The lattice parameter a and transverse speed of sound listed here for 19 crystals with the rock-salt structure are calculated values. We obtained them with PET-MAD-S 1.6 in UPET 0.3.1.

| crystal | a (Å) | transverse speed of sound (km/s) |
|---|---|---|
| CsBr | 7.314 | 1.23 |
| SnSb | 6.123 | 2.17 |
| LaSe | 6.101 | 2.28 |
| InS | 5.637 | 2.13 |
| SnP | 5.550 | 2.64 |
| ZrGe | 5.464 | 2.24 |
| TiAs | 5.178 | 3.50 |
| TiP | 4.990 | 4.22 |
| ZrC | 4.724 | 4.89 |
| LuN | 4.713 | 3.55 |
| InN | 4.653 | 3.53 |
| NbC | 4.500 | 3.70 |
| TaC | 4.462 | 3.12 |
| TaN | 4.394 | 1.97 |
| GaN | 4.219 | 4.49 |
| VC | 4.144 | 5.44 |
| NiO | 4.112 | 2.62 |
| SiC | 4.034 | 7.87 |
| LiH | 4.002 | 7.14 |

Across the table, a higher transverse speed of sound tends to go with a smaller lattice parameter a. Compare ZrC with NiO. Although ZrC has the higher transverse speed of sound (4.89 km/s, against 2.62 km/s), its lattice parameter a of 4.724 Å is larger than the 4.112 Å of NiO. Compare TiAs with TaN as well: TiAs has the higher transverse speed of sound of the two, 3.50 km/s against 1.97 km/s, and still its lattice parameter a, 5.178 Å, is larger than the 4.394 Å found for TaN. Moving one element down a group of the periodic table while keeping the rest fixed gives VC 5.44 km/s, NbC 3.70 km/s, TaC 3.12 km/s. The transverse speed of sound drops at every step. The transverse speed of sound ranges from 1.23 km/s for CsBr to 7.87 km/s for SiC.